Shear modulus, transverse speed of sound and Poisson's ratio of crystals that contain zirconium: calculated values

This table gives calculated values of the shear modulus, transverse speed of sound and Poisson's ratio for 11 crystals that contain zirconium. The calculations used rigid-ion Morse and were carried out in LAMMPS.

```
crystal      structure  shear modulus (GPa)  transverse speed of sound (km/s)  Poisson's ratio
ZrSiO4           F-43m                   18                              2.95           0.4194
ZrGe2SnO8         C222                   81                              3.82           0.3266
ZrTiAl4O10        Amm2                   80                              4.51           0.3239
Mg2ZrSiO6           R3                   74                              4.22           0.2978
Ca2ZrTiO6         C2/m                   91                              4.61           0.2876
Sr3Zr2SnO9      P4/mmm                   99                              4.21           0.2602
BaSrZrSnO6       F-43m                   96                              3.92           0.2581
Ba4Zr3SnO12     P4/mmm                  102                              3.97           0.2549
Sr2ZrTiO6         P4/m                   96                              4.30           0.2525
Ba4ZrSn3O12      Im-3m                   95                              3.70           0.2522
Ba3ZrSn2O9      P4/mmm                   97                              3.77           0.2511
```

The transverse speed of sound does not follow the Poisson's ratio in any recognizable way across the crystals listed. Among the crystals in the table, 3 contain titanium. Their mean transverse speed of sound is 4.47 km/s, compared with 3.82 km/s for the remainder. Among the crystals in the table, Ca2ZrTiO6 has the highest transverse speed of sound, at 4.61 km/s, and ZrSiO4 has the lowest transverse speed of sound, at 2.95 km/s.